### Comparison of longitudinal speed of sound and lattice parameter a across crystals with the half-Heusler structure

For 8 crystals with the half-Heusler structure, we calculated the longitudinal speed of sound and lattice parameter a with PET-OMat-S in UPET 0.3.1, and the results are collected below.

```
crystal,longitudinal speed of sound (km/s),a (Å)
CaCuBi,3.56,6.7035
HfPtSi,4.84,6.0926
NbFeBi,4.90,6.0921
TmNiAs,4.61,6.0337
TaIrSi,4.91,5.9520
IrMoSi,5.44,5.8549
TiNiSi,7.10,5.5769
NiCuSi,5.13,5.4304
```

A larger lattice parameter a tends to go with a lower longitudinal speed of sound, although not in every case. Comparing HfPtSi and TmNiAs shows an exception. The lattice parameter a is larger for HfPtSi (6.0926 Å) than for TmNiAs (6.0337 Å). The longitudinal speed of sound, however, is higher for HfPtSi (4.84 km/s) than for TmNiAs (4.61 km/s).